We calculated the maximum shift of a host atom and density of states near the Fermi level for 21 titanium vacancies, using PBEsol in VASP, and collected the results in the table that follows.

<table>
<tr><th>crystal</th><th>crystal structure</th><th>defect</th><th>max. shift of a host atom (Å)</th><th>DOS within 0.4 eV of the Fermi level (states/eV per atom)</th></tr>
<tr><td>TiN</td><td>I4/mmm</td><td>Ti vacancy, −1% biaxial strain in the (001) plane, cell of 31 atoms</td><td>0.1</td><td>0.40</td></tr>
<tr><td>HfTi2N3</td><td>P-3m1</td><td>Ti vacancy (site 3 of 3), cell of 47 atoms</td><td>0.1</td><td>0.37</td></tr>
<tr><td>TiAs</td><td>P6_3/mmc</td><td>Ti vacancy, cell of 31 atoms</td><td>0.1</td><td>0.54</td></tr>
<tr><td>HfTi2CN2</td><td>P3m1</td><td>Ti vacancy (next to 6 N), +2.4% biaxial strain in the (0001) plane, cell of 23 atoms</td><td>0.1</td><td>0.23</td></tr>
<tr><td>Ti8CN3</td><td>P-4m2</td><td>Ti vacancy (site 3 of 4), cell of 23 atoms</td><td>0.1</td><td>0.68</td></tr>
<tr><td>Ti4C3N</td><td>Pm-3m</td><td>Ti vacancy (next to 4 C and 2 N), cell of 31 atoms</td><td>0.1</td><td>0.21</td></tr>
<tr><td>Ti5CN4</td><td>C2/m</td><td>Ti vacancy (next to 2 C and 4 N), cell of 29 atoms</td><td>0.1</td><td>0.29</td></tr>
<tr><td>TiTaC2</td><td>R-3m</td><td>Ti vacancy, cell of 27 atoms</td><td>0.1</td><td>0.25</td></tr>
<tr><td>Ti3TaSi4</td><td>Pmmm</td><td>Ti vacancy (site 3 of 3), cell of 31 atoms</td><td>0.1</td><td>0.60</td></tr>
<tr><td>Ti3Au</td><td>Pm-3n</td><td>Ti vacancy, cell of 31 atoms</td><td>0.3</td><td>1.16</td></tr>
<tr><td>Ti2AlC</td><td>P6_3/mmc</td><td>Ti vacancy, cell of 31 atoms</td><td>0.1</td><td>0.54</td></tr>
<tr><td>Ti8C5</td><td>R-3m</td><td>Ti vacancy (3-fold site), cell of 25 atoms</td><td>0.1</td><td>0.60</td></tr>
<tr><td>ZrTi2N3</td><td>P2/m</td><td>Ti vacancy (site 3 of 3), cell of 23 atoms</td><td>0.1</td><td>0.35</td></tr>
<tr><td>Ti3NbCo8</td><td>P-4m2</td><td>Ti vacancy (next to 12 Co, 2 Nb and 2 Ti), cell of 23 atoms</td><td>0.3</td><td>1.40</td></tr>
<tr><td>Ti2AlN</td><td>P6_3/mmc</td><td>Ti vacancy, cell of 31 atoms</td><td>0.1</td><td>0.45</td></tr>
<tr><td>TiTaCN</td><td>R3m</td><td>Ti vacancy, cell of 27 atoms</td><td>0.1</td><td>0.27</td></tr>
<tr><td>ZrTiNbN3</td><td>Imm2</td><td>Ti vacancy, cell of 29 atoms</td><td>0.1</td><td>0.38</td></tr>
<tr><td>TiMoSi4</td><td>P2/c</td><td>Ti vacancy, cell of 23 atoms</td><td>0.2</td><td>0.36</td></tr>
<tr><td>TiAl3</td><td>C2/m</td><td>Ti vacancy, cell of 23 atoms</td><td>0.0</td><td>0.62</td></tr>
<tr><td>ZrTiNO</td><td>R3m</td><td>Ti vacancy, cell of 27 atoms</td><td>0.2</td><td>0.37</td></tr>
<tr><td>Ti3AlO6</td><td>R3</td><td>Ti vacancy (site 3 of 3), cell of 39 atoms</td><td>0.2</td><td>0.52</td></tr>
</table>

If you try to line up the densities of states near the Fermi level against the maximum shifts of a host atom, no clear pattern comes out for these crystals.